**Calculated band gap, electron affinity and ionisation energy of films with (001) faces that contain oxygen**

For 9 films with (001) faces that contain oxygen, the table gives the band gap, electron affinity and ionisation energy as obtained from PBE calculations carried out with CP2K. The atomic positions and cell shapes had already been relaxed with PBEsol before the present calculations.

| crystal | crystal structure | film | band gap (eV) | electron affinity (eV) | ionisation energy (eV) |
|---|---|---|---|---|---|
| CdSnO3(001) | Pnma | 5.5 Å | 0.9 | 5.4 | 6.277 |
| TiSiO4(001) | P2/c | 4.5 Å | 1.4 | 4.4 | 5.864 |
| MgTi2O5(001) | Cmcm | 10.0 Å | 2.2 | 3.9 | 6.127 |
| YGaO3(001) | C2/m | 6.0 Å | 2.2 | 4.2 | 6.405 |
| HfO2(001) | rutile | 4.8 Å | 2.7 | 2.1 | 4.740 |
| ScInO3(001) | C2/m | 13.1 Å | 2.8 | 3.7 | 6.485 |
| TiO2(001) | P2_1/c | 4.9 Å | 2.8 | 4.7 | 7.535 |
| YNbO4(001) | P2/c | 10.5 Å | 3.5 | 3.8 | 7.222 |
| TaAlO4(001) | C2/m | 12.3 Å | 4.0 | 2.8 | 6.809 |

The largest band gap in the table belongs to TaAlO4(001) (4.0 eV), the smallest to CdSnO3(001) (0.9 eV). There is a general tendency in the table for the band gap to be larger when the ionisation energy is higher. CdSnO3(001) and HfO2(001) show that the rule can fail. The ionisation energy is higher for CdSnO3(001) (6.277 eV) than for HfO2(001) (4.740 eV), whereas the band gap is smaller for CdSnO3(001) (0.9 eV) than for HfO2(001) (2.7 eV). A further exception is found for TiO2(001) and TaAlO4(001). The ionisation energy of TiO2(001) is higher (7.535 eV against 6.809 eV), yet its band gap is smaller (2.8 eV against 4.0 eV).